**Worked example: volume per atom and density for crystals of three elements**

Below are 11 crystals of three elements. Their volume per atom and density were computed at the PET-OMat-S level with UPET. One column is not a calculated result. The mean atomic mass follows from the formula of each crystal.

```
crystal   structure  volume per atom (Å³)  mean atomic mass (u)  density (g/cm³)
AlBN2        Pmc2_1                 8.184                    16            3.338
SiCO4         P-6m2                13.550                    17            2.126
Al3Ga4P7        R3m                20.869                    41            3.277
Fe2TeS6    P4_2/mnm                18.971                    48            4.198
Li3Nd2Ag       R-3m                23.151                    70            4.987
SrFe2As2     I4/mmm                18.397                    70            6.303
Cd5TeS4       I-4m2                28.007                    82            4.849
Nb6GaSn        Pm-3                18.241                    93            8.487
LaLuS2       P4/mmm                22.649                    94            6.928
SrCd2Sb2      P-3m1                31.517                   111            5.859
GeSn2Pb        P3m1                35.044                   129            6.127
```

There is a general trend between the mean atomic mass and the volume per atom. It is not strict, but a higher mean atomic mass mostly means a larger volume per atom. An exception to the trend: Nb6GaSn has a higher mean atomic mass than Al3Ga4P7 (93 u against 41 u), but a smaller volume per atom (18.241 Å³ against 20.869 Å³). Of all the crystals, GeSn2Pb has the largest volume per atom, with 35.044 Å³. At the other end stands AlBN2, with 8.184 Å³.